Crystals with the bcc structure and their calculated lattice parameter a and density

The table lists the lattice parameter a and density of 8 crystals with the bcc structure, calculated with AM05 in VASP.

<table>
<tr><th>crystal</th><th>a (Å)</th><th>density (g/cm³)</th></tr>
<tr><td>W</td><td>3.152</td><td>19.51</td></tr>
<tr><td>Mo</td><td>3.126</td><td>10.43</td></tr>
<tr><td>Mg</td><td>3.555</td><td>1.80</td></tr>
<tr><td>Zr</td><td>3.519</td><td>6.95</td></tr>
<tr><td>Ca</td><td>4.357</td><td>1.61</td></tr>
<tr><td>Sn</td><td>3.727</td><td>7.61</td></tr>
<tr><td>Cd</td><td>3.500</td><td>8.71</td></tr>
<tr><td>Lu</td><td>3.843</td><td>10.24</td></tr>
</table>

With 4.357 Å, Ca shows the largest lattice parameter a of the crystals listed, whereas Mo shows the smallest lattice parameter a, 3.126 Å. The data show a tendency for the density to be lower in crystals whose lattice parameter a is larger. The tendency does not hold for Lu relative to Zr: with 3.843 Å against 3.519 Å, Lu has the larger lattice parameter a, but its density of 10.24 g/cm³ is higher than that of Zr, 6.95 g/cm³. W and Mo have nearly the same lattice parameter a (3.152 Å and 3.126 Å), but their density differs clearly: 19.51 g/cm³ against 10.43 g/cm³.